The table below lists the mean nearest-neighbour distance, density of states near the Fermi level and net spin moment per atom of 8 films with (001) faces that contain nickel, all calculated with PBEsol in the unnamed plane-wave code.

```
crystal,crystal structure,film,mean nearest-neighbour distance (Å),DOS within 0.2 eV of the Fermi level (states/eV per atom),net moment per atom (μB)
CoNiRh2(001),–,"8 Å, Ni at the surface",2.51,1.5,0.94
NiPd(001),C2/m,13.0 Å,2.50,1.6,0.54
Ni2Pt(001),Immm,11.6 Å,2.50,1.7,0.58
Co3Ni2Pt(001),I4_1/amd,10.5 Å,2.46,1.3,1.20
V8Ni5Pd5(001),–,"7 Å, Ni at the surface",2.46,1.1,0.23
MnFeNi2(001),–,"9 Å, Mn at the surface",2.44,1.1,1.80
Fe2Ni(001),I4/mmm,5.5 Å,2.44,1.0,2.03
FeNi(001),Pmma,4.3 Å,2.40,0.7,1.77
```

The largest mean nearest-neighbour distance in the table belongs to CoNiRh2(001), at 2.51 Å, and the smallest to FeNi(001), at 2.40 Å. If we compare the density of states near the Fermi level with the mean nearest-neighbour distance, we find that the two rise together for the most part. Ni2Pt(001) does not fit this tendency: its density of states near the Fermi level is higher than that of CoNiRh2(001) (1.7 states/eV per atom against 1.5 states/eV per atom), yet its mean nearest-neighbour distance is smaller (2.50 Å against 2.51 Å).